Lattice parameter c, volume per atom, density and formation energy for a set of crystals of space group P-42m that contain arsenic

Listed here are 7 crystals of space group P-42m that contain arsenic with their lattice parameter c, volume per atom, density and formation energy, all calculated at the PBE level using the unnamed code.

| crystal | c (Å) | volume per atom (Å³) | density (g/cm³) | formation energy (eV/atom) |
|---|---|---|---|---|
| MgCd5As4 | 6.43 | 26.441 | 5.56 | -0.0255 |
| Mg2ZnAs2P4 | 5.82 | 22.222 | 3.22 | -0.0547 |
| ZrCoAs | 5.72 | 17.338 | 7.19 | -0.4646 |
| Ga4SbAs2P | 5.80 | 24.464 | 4.93 | -0.2848 |
| Mg5CdAs4 | 6.29 | 24.427 | 3.63 | -0.3777 |
| Al4SbAs2P | 5.79 | 24.338 | 3.50 | -0.4069 |
| MgZn2As2P4 | 5.85 | 21.550 | 3.67 | 0.0159 |

In most cases a crystal with a higher formation energy also has a larger lattice parameter c. The tendency does not hold for Mg2ZnAs2P4 against Mg5CdAs4: the formation energy is higher for Mg2ZnAs2P4 (-0.0547 eV/atom against -0.3777 eV/atom), whereas its lattice parameter c is smaller (5.82 Å against 6.29 Å). Of the crystals listed, 4 contain phosphorus. Their mean lattice parameter c is 5.81 Å, compared with 6.15 Å for the rest.